Computed ionisation energy, electron affinity and minimum direct gap of films with (10-10) faces

HSE06@PBE calculations with GPAW 26.7.0 were performed for 13 films with (10-10) faces, and the resulting ionisation energy, electron affinity and minimum direct gap are given in the table. All calculations were carried out on structures previously relaxed with PBEsol.

| crystal | crystal structure | film | ionisation energy (eV) | electron affinity (eV) | minimum direct gap (eV) |
|---|---|---|---|---|---|
| LuF3(10-10) | P-3m1 | 13.4 Å | 11.22 | 1.7 | 9.7 |
| Li2HfF6(10-10) | P-31m | 4.3 Å | 10.47 | 1.0 | 9.5 |
| SrCa2F6(10-10) | P-3m1 | 6.8 Å | 9.37 | 1.3 | 8.1 |
| BaCa2F6(10-10) | P-3m1 | 10.5 Å | 8.68 | 1.0 | 7.8 |
| Li2HCl(10-10) | R-3m | 4.8 Å | 6.44 | 1.9 | 4.8 |
| SnO2(10-10) | P3_121 | 7.6 Å | 8.21 | 5.4 | 2.8 |
| BP(10-10) | wurtzite | 8.3 Å | 5.52 | 4.1 | 2.6 |
| ZnO(10-10) | wurtzite | 11.2 Å | 7.34 | 4.8 | 2.6 |
| CdS(10-10) | wurtzite | 7.1 Å | 6.56 | 4.0 | 2.5 |
| AlAs(10-10) | wurtzite | 10.4 Å | 5.76 | 3.5 | 2.4 |
| GaP(10-10) | wurtzite | 13.3 Å | 5.63 | 3.6 | 2.2 |
| Li3N(10-10) | P6/mmm | 12.5 Å | 3.62 | 1.8 | 2.1 |
| CdTe(10-10) | wurtzite | 15.9 Å | 5.65 | 3.8 | 1.9 |

In most cases, the minimum direct gap is larger where the ionisation energy is higher. An exception is provided by AlAs(10-10) and BP(10-10): AlAs(10-10) has the higher ionisation energy (5.76 eV against 5.52 eV), yet its minimum direct gap is smaller (2.4 eV against 2.6 eV).